## Computed band gap and effective electron mass for crystals of space group Cm

I've put the band gap and effective electron mass of 8 crystals of space group Cm into the table below. The figures come from LDA calculations run in GPAW 26.7.0. These calculations start from structures relaxed earlier with rev-vdW-DF2. The mean atomic masses come straight from the chemical formulae rather than from the calculations.

```json
[
  {"crystal": "Sn8Se5S3", "band gap (eV)": 0.7, "electron mass (mₑ)": 0.204, "mean atomic mass (u)": 90.0},
  {"crystal": "Sn8Se3S5", "band gap (eV)": 0.7, "electron mass (mₑ)": 0.209, "mean atomic mass (u)": 84.2},
  {"crystal": "As4Te3S3", "band gap (eV)": 0.4, "electron mass (mₑ)": 0.160, "mean atomic mass (u)": 77.9},
  {"crystal": "BaMnAsCl", "band gap (eV)": 0.3, "electron mass (mₑ)": 0.884, "mean atomic mass (u)": 75.7},
  {"crystal": "Ge6Sn2SeS7", "band gap (eV)": 0.9, "electron mass (mₑ)": 0.236, "mean atomic mass (u)": 61.0},
  {"crystal": "ZnSn3O4", "band gap (eV)": 1.1, "electron mass (mₑ)": 0.449, "mean atomic mass (u)": 60.7},
  {"crystal": "MgGeO2", "band gap (eV)": 1.4, "electron mass (mₑ)": 0.859, "mean atomic mass (u)": 32.2},
  {"crystal": "B5SbN6", "band gap (eV)": 2.8, "electron mass (mₑ)": 1.058, "mean atomic mass (u)": 21.7}
]
```

If you compare two crystals, the one with the higher mean atomic mass usually has the smaller effective electron mass. BaMnAsCl goes against this: its mean atomic mass is higher than that of ZnSn3O4 (75.7 u against 60.7 u), yet its effective electron mass is larger (0.884 mₑ against 0.449 mₑ).

B5SbN6 has the largest effective electron mass in the table, at 1.058 mₑ, and As4Te3S3 the smallest, at 0.160 mₑ. Split the table into the 4 crystals that contain sulfur and the rest, and the mean effective electron mass is 0.202 mₑ in the first group and 0.812 mₑ in the second.